### Table of band gaps for crystals that contain oxygen

Using VASP 6.6.1 at the B1WC level, we calculated the band gaps of 10 crystals that contain oxygen. The results are tabulated below. Before these calculations, all structures had been relaxed with r2SCAN. The calculations do not produce the mean atomic mass, which is determined by the formula of each crystal.

```
crystal	mean atomic mass (u)	band gap (eV)
Bi2SO2 (Pnnm)	96	1.60
MgAs2O6 (P-42_1m)	30	1.75
YAuO2 (R-3m)	79	3.72
YCuO2 (R-3m)	46	3.95
LaGaO3 (R-3c)	51	5.21
LaTaO4 (C2/c)	64	5.51
NaYO2 (R-3m)	36	5.81
MgO (rock salt)	20	6.27
SiO2 (rutile)	20	7.32
SiO2 (C222_1)	20	7.43
```

Sorting the table by band gap shows the mean atomic mass generally decreasing, with some exceptions. Compare LaTaO4 with MgAs2O6: the former has the larger band gap, at 5.51 eV against 1.75 eV, but its mean atomic mass of 64 u is higher than the 30 u of MgAs2O6. At 7.43 eV, the band gap of SiO2 (C222_1) is the largest in the set. At the other end, Bi2SO2 has a band gap of 1.60 eV.